What this table holds is the volume per atom, minimum optical phonon frequency, Debye temperature and shear modulus of 12 crystals of four elements. None of it is measured: every value comes from PET-OMat-S calculations run in UPET 0.3.1.

```
crystal             volume per atom (Å³)  min. optical phonon at Γ (cm⁻¹)  elastic Debye temperature (K)  shear modulus (GPa)
ZrCrCN (P4/mmm)                     11.2                             -184                            678               132.62
NaCrMoS4 (P2/m)                     20.3                             -168                            280                18.63
HfSi2GeO8 (Pmmm)                     9.8                             -106                            697               124.83
Sr3VMnO8 (R3m)                      14.5                              -80                            364                30.94
Sr3CdFe2O6 (C2/m)                   14.9                              -56                            396                46.89
Mg5Zn3SeS7 (P3m1)                   22.4                               30                            326                21.76
Y2ScGaN4 (R-3m)                     12.7                               61                            474                62.57
MnNi2Pt3Ru2 (Cmmm)                  13.6                               74                            353                95.17
CaTi2PbO6 (Pmm2)                    13.6                               76                            363                36.69
Nb4VC2N3 (Cm)                       10.8                               98                            631               132.26
Ti6FeTeS (P-6)                      16.0                              107                            403                54.02
AlB5P2N4 (Cm)                       10.8                              139                            758                65.48
```

Of all the crystals here, the Debye temperature is highest for AlB5P2N4 (758 K) and lowest for NaCrMoS4 (280 K). If you sort by volume per atom, the Debye temperatures tend to drop as you go, so a larger volume per atom mostly goes with a lower Debye temperature. Compare Ti6FeTeS with MnNi2Pt3Ru2. The volume per atom is larger for Ti6FeTeS (16.0 Å³ against 13.6 Å³), but the Debye temperature of Ti6FeTeS is higher (403 K against 353 K). We see the same kind of exception again with Sr3CdFe2O6 and CaTi2PbO6. Here Sr3CdFe2O6 has the larger volume per atom, 14.9 Å³ against 13.6 Å³ for CaTi2PbO6, so you might expect its Debye temperature to follow, but the Debye temperature of Sr3CdFe2O6 is higher, at 396 K compared with 363 K. If you split the table, the 4 crystals that contain nitrogen come to a mean Debye temperature of 635 K, and the rest to 398 K. The way these tables are set up, imaginary phonon frequencies appear as negative values, so a single negative entry is enough to say the structure isn't stable in this form.